## Computed values of band gap, density and volume per atom for crystals that contain oxygen

Calculations with HISS+SOC in the unnamed code were carried out for 12 crystals that contain oxygen. The table gives the resulting band gap, density and volume per atom. Unlike the other columns, the mean atomic mass is not obtained from the calculations but from the composition.

| crystal | structure | band gap (eV) | density (g/cm³) | mean atomic mass (u) | volume per atom (Å³) |
|---|---|---|---|---|---|
| SrPtS2O | Cmcm | 1.90 | 6.13 | 72.6 | 19.64 |
| BaW2O6 | C2/m | 3.00 | 7.43 | 66.8 | 14.92 |
| SrW2O6 | C2/m | 3.08 | 7.36 | 61.3 | 13.83 |
| WO3 | ReO3 type | 2.15 | 7.22 | 58.0 | 13.32 |
| MgBi2O6 | C2/m | 2.62 | 7.51 | 59.8 | 13.22 |
| MgV2O6 | C2/m | 5.14 | 3.15 | 24.7 | 13.00 |
| MgTa2O6 | C2/m | 7.05 | 7.28 | 53.6 | 12.22 |
| MgNb2O6 | C2/m | 6.46 | 4.63 | 34.0 | 12.20 |
| HfSn3O8 | Cmmm | 5.13 | 7.67 | 55.2 | 11.96 |
| MgP2O6 | C2/m | 8.59 | 2.99 | 20.2 | 11.24 |
| IrO2 | rutile | 0.00 | 11.92 | 74.7 | 10.41 |
| BeO | wurtzite | 10.99 | 3.07 | 12.5 | 6.76 |

Of the crystals in the table, BeO has the largest band gap (10.99 eV) and IrO2 the smallest (0.00 eV). On the whole, the mean atomic mass is lower where the band gap is larger, though the tendency is not strict. The tendency does not hold for BaW2O6 and WO3. Although the band gap of BaW2O6 is larger (3.00 eV, compared with 2.15 eV), its mean atomic mass of 66.8 u is higher than the 58.0 u of WO3. The same departure is seen for MgTa2O6 relative to MgV2O6. Although MgTa2O6 has the larger band gap (7.05 eV against 5.14 eV for MgV2O6), its mean atomic mass, 53.6 u, is higher than that of MgV2O6, which is 24.7 u. MgV2O6 and HfSn3O8 have nearly the same band gap (5.14 eV and 5.13 eV) but clearly different values of the mean atomic mass (24.7 u and 55.2 u). For MgV2O6 5.14 eV, MgNb2O6 6.46 eV, MgTa2O6 7.05 eV, which differ only by one element taken down its group, the band gap rises from each member to the next.